Computed formation energy, phonon-limited resistivity at 300 K, electron–phonon coupling constant and electron mean free path at 300 K for crystals with the half-Heusler structure that contain tin

We calculate formation energy, phonon-limited resistivity at 300 K, electron–phonon coupling constant and electron mean free path at 300 K for 7 crystals with the half-Heusler structure that contain tin with r2SCAN, running the unnamed code, and list the results below.

```
crystal  formation energy (eV/atom)  resistivity from phonons at 300 K (μΩ cm)  electron–phonon coupling λ  electron mean free path at 300 K (nm)
LiInSn                        -0.14                                       21.4                       1.116                                   4.64
MgZnSn                        -0.12                                       14.6                       0.253                                  17.57
InCuSn                        -0.01                                        8.0                       0.415                                  13.52
MgAgSn                        -0.15                                        7.7                       0.324                                  16.15
MgAuSn                        -0.47                                        7.5                       0.313                                  16.83
InNiSn                        -0.20                                        6.2                       0.268                                  17.87
MgCuSn                        -0.19                                        5.8                       0.274                                  19.24
```

The formation energy is highest for InCuSn (-0.01 eV/atom) and lowest for MgAuSn (-0.47 eV/atom). We see a general tendency for a higher formation energy to go with a higher phonon-limited resistivity at 300 K. Compare InCuSn with LiInSn: the formation energy of InCuSn is higher (-0.01 eV/atom against -0.14 eV/atom), and still its phonon-limited resistivity at 300 K is lower, at 8.0 μΩ cm against 21.4 μΩ cm.